Below are 6 films with (111) faces with their electron affinity, band gap and ionisation energy, each calculated with MS2 using GPAW. Crystal structures come from a prior relaxation with PBEsol.

| crystal | film | electron affinity (eV) | band gap (eV) | ionisation energy (eV) |
|---|---|---|---|---|
| Ge3F(111) | 10 Å, H-capped, F at the surface | 6.68 | 0.588 | 7.265 |
| Ge3Cl(111) | 10 Å, H-capped, Cl at the surface | 5.50 | 0.656 | 6.154 |
| Ge3Br(111) | 10 Å, H-capped, Br at the surface | 5.04 | 0.625 | 5.666 |
| Na4Ag2S3(111) | 11 Å, Ag at the surface | 4.37 | 0.998 | 5.371 |
| Ge3H(111) | 10 Å, H-capped, H at the surface | 3.91 | 0.819 | 4.734 |
| Na2S(111) | 11 Å, Na at the surface | 1.28 | 2.891 | 4.170 |

Crystals with a larger electron affinity mostly have a smaller band gap. Compare Ge3Cl(111) and Ge3Br(111): the electron affinity is 5.50 eV against 5.04 eV, the band gap 0.656 eV against 0.625 eV, so Ge3Cl(111) combines a larger electron affinity with a band gap that is larger. The largest band gap belongs to Na2S(111), the smallest to Ge3F(111).